Using the unnamed code and PBEsol, we calculated the bulk modulus, Drude plasma energy and elastic constant C11 for 7 crystals that contain tantalum, and the table shows the results.

```
crystal,structure,bulk modulus (GPa),Drude plasma energy (eV),C11 (GPa)
HfTaCu2,P-6m2,143.9,4.541,187
TaNbSi,P3m1,171.4,5.000,218
TaP,WC type,215.9,2.130,309
TaRuGe,P-6m2,239.3,5.742,421
TaWMo2,Heusler,275.6,7.613,486
Hf2TaC3,I4/mmm,280.1,5.635,556
Ta2MoN3,P-6,319.3,4.245,475
```

Ta2MoN3 has the highest bulk modulus in the table, at 319.3 GPa, and HfTaCu2 the lowest, at 143.9 GPa. There is a clear tendency here for a higher elastic constant C11 to come with a higher bulk modulus. The trend does not hold for TaWMo2 and Ta2MoN3. With 486 GPa against 475 GPa, TaWMo2 is the one whose elastic constant C11 is higher, but its bulk modulus is lower (275.6 GPa against 319.3 GPa).